# Table of surface energy and density of states near the Fermi level for films that contain hafnium

This table contains surface energy and density of states near the Fermi level of 9 films that contain hafnium, computed at the r2SCAN level with VASP.

| crystal | crystal structure | film | surface energy (J/m²) | DOS within 0.2 eV of the Fermi level (states/eV per atom) |
|---|---|---|---|---|
| HfNiGe2(100) | Pmn2_1 | 5.8 Å | 1.4 | 0.468 |
| Hf2CN(11-20) | R-3m | 4.8 Å | 3.7 | 0.466 |
| HfSi(100) | Pnma | 13.6 Å | 2.6 | 0.437 |
| ZrHfN2(11-20) | P-6m2 | 9.4 Å | 2.6 | 0.413 |
| HfTiN2(100) | C2/m | 9.3 Å | 2.8 | 0.394 |
| HfTa2NbC4(010) | C2/m | 7.9 Å | 3.5 | 0.331 |
| HfTi2CN2(010) | Immm | 8.8 Å | 1.5 | 0.306 |
| HfTaNbC3(110) | I4mm | 9.0 Å | 1.6 | 0.228 |
| Hf3Ti2C5(010) | Immm | 6.8 Å | 1.8 | 0.154 |

Of the listed crystals, Hf2CN(11-20) has the highest surface energy, at 3.7 J/m², and HfNiGe2(100) the lowest, at 1.4 J/m². In these data, the surface energy gives no clear indication of the density of states near the Fermi level.